Calculated mean nearest-neighbour distance and work function of films with (001) faces

Consider the following 9 films with (001) faces. Their mean nearest-neighbour distance and work function were calculated using VASP at the PBE level, and the results are given in the table.

| crystal | crystal structure | film | mean nearest-neighbour distance (Å) | work function (eV) |
|---|---|---|---|---|
| Cu2Rh(001) | I4/mmm | 16.4 Å | 2.58 | 4.5 |
| NiSi(001) | Pnma | 8.4 Å | 2.28 | 4.5 |
| AlAs(001) | rock salt | 10.6 Å | 2.56 | 4.7 |
| Cu2Ag3(001) | – | 10 Å, Cu at the surface | 2.72 | 4.3 |
| LaAs(001) | rock salt | 15.5 Å | 3.05 | 3.7 |
| Mg(001) | fcc | 11.3 Å | 3.15 | 3.5 |
| Rh(001) | fcc | 17.2 Å | 2.68 | 5.1 |
| CuP2(001) | P2_1/c | 3.5 Å | 2.21 | 4.9 |
| In(001) | fcc | 16.8 Å | 3.37 | 3.8 |

Looking down the mean nearest-neighbour distance column, the values run from 2.21 Å for CuP2(001) up to 3.37 Å for In(001). Crystals with a larger mean nearest-neighbour distance tend, on the whole, to have a smaller work function. Compare Rh(001) with NiSi(001). The mean nearest-neighbour distance of Rh(001) is larger (2.68 Å against 2.28 Å), while its work function is larger (5.1 eV against 4.5 eV).